Calculated maximum atomic spin moment and density of states near the Fermi level of crystals that contain titanium

Listed here are maximum atomic spin moment and density of states near the Fermi level for 10 crystals that contain titanium. The values were obtained from calculations with PBEsol in GPAW. The geometries used here were obtained from an earlier relaxation with PBE. The mean atomic mass was obtained from the formula, not from the calculations.

```
crystal      structure  mean atomic mass (u)  max. spin moment of an atom (μB)  DOS within 0.2 eV of the Fermi level (states/eV per atom)
SrTiBePb2       P4/nmm                111.78                              0.87                                                        0.6
TiCo4Ge          P-6m2                 59.37                              0.00                                                        1.1
TiCu              Pmma                 55.71                              0.00                                                        1.3
Ti4CoNiCu2        P4mm                 54.52                              0.96                                                        0.9
Ti3Co3Si2Ge        P-6                 49.91                              0.00                                                        0.8
TiTaO4           P-4m2                 48.80                              0.60                                                        0.7
LaTiO3            P3m1                 46.95                              0.76                                                        0.5
TiFeO3             R-3                 30.34                              3.48                                                        0.4
YTiAl2O6         P-3m1                 28.67                              0.77                                                        0.3
Mg7Ti            Fm-3m                 27.25                              0.91                                                        0.6
```

The density of states near the Fermi level ranges from 0.3 states/eV per atom for YTiAl2O6 to 1.3 states/eV per atom for TiCu. Where the density of states near the Fermi level is higher, the mean atomic mass is usually higher too. An exception is seen for Ti4CoNiCu2 and SrTiBePb2: Ti4CoNiCu2 has the higher density of states near the Fermi level of the two (0.9 states/eV per atom against 0.6 states/eV per atom), yet its mean atomic mass is lower (54.52 u against 111.78 u). Averaged over the 4 crystals that contain oxygen, the density of states near the Fermi level is 0.5 states/eV per atom. The remaining crystals average 0.9 states/eV per atom. Calculations of this kind leave open whether all of these crystals can be made, and some of them exist only on paper.